# Calculated band gap, electron affinity and layer spacing of sheets that contain chlorine

The table lists band gap, electron affinity and layer spacing for 11 sheets that contain chlorine. All values were calculated with rev-vdW-DF2 in VASP 6.6.1.

| crystal | form | band gap (eV) | electron affinity (eV) | layer spacing (Å) |
|---|---|---|---|---|
| BeCl2 | 2 layers | 5.863 | 1.9 | 5.71 |
| AlClO | 2 layers | 5.724 | 2.3 | 7.81 |
| AlCl3 | 2 layers | 5.272 | 2.7 | 5.83 |
| CdCl2 | 3 layers | 3.508 | 4.6 | 5.88 |
| PbHClO | 2 layers | 2.915 | 3.2 | 6.50 |
| PbCl2 | parallel, Cl over a deeper Cl | 2.850 | 4.6 | 5.77 |
| MnCdCl4 | 2 layers | 1.843 | 4.7 | 5.86 |
| MnCl2 | 3 layers | 1.456 | 5.0 | 5.84 |
| CrClO | 2 layers | 0.628 | 5.2 | 7.77 |
| ScFeCl6 | 2 layers | 0.610 | 6.9 | 5.84 |
| MoCl3 | 2 layers | 0.389 | 5.1 | 6.09 |

The largest band gap is found for BeCl2 (5.863 eV), the smallest for MoCl3 (0.389 eV). A larger electron affinity mostly goes with a smaller band gap here. Against this trend, the band gap of CdCl2 (3.508 eV) is larger than that of PbHClO (2.915 eV), even though the electron affinity of CdCl2 (4.6 eV) is larger than that of PbHClO (3.2 eV).